Crystals that contain copper: elastic constant C11, longitudinal speed of sound and elastic constant C13

The table lists the elastic constant C11, longitudinal speed of sound and elastic constant C13 of 7 crystals that contain copper, calculated with SevenNet-l3i5 in SevenNet.

```
crystal	structure	C11 (GPa)	longitudinal speed of sound (km/s)	C13 (GPa)
NbCuO3	R-3c	300	6.7	157.12
Sc2V2CuIr	P4/mmm	142	4.5	105.18
Al3NiCu	P3m1	191	6.4	80.18
TiCuSb	P6_3/mmc	191	4.8	99.84
Al2CuAuO4	P-6m2	276	6.0	95.70
Al4NiCu	P4/mmm	199	6.4	84.70
GaCuO2	P3m1	140	5.1	98.22
```

NbCuO3 has the highest longitudinal speed of sound in the table (6.7 km/s), and Sc2V2CuIr has the lowest longitudinal speed of sound (4.5 km/s). A higher longitudinal speed of sound mostly goes with a higher elastic constant C11 in this table. Compare Al3NiCu and Al2CuAuO4: longitudinal speed of sound 6.4 km/s against 6.0 km/s, elastic constant C11 191 GPa against 276 GPa. Despite the higher longitudinal speed of sound, Al3NiCu has the lower elastic constant C11. Of the listed crystals, 3 contain aluminium. Their mean longitudinal speed of sound is 6.3 km/s, against 5.3 km/s for the remainder.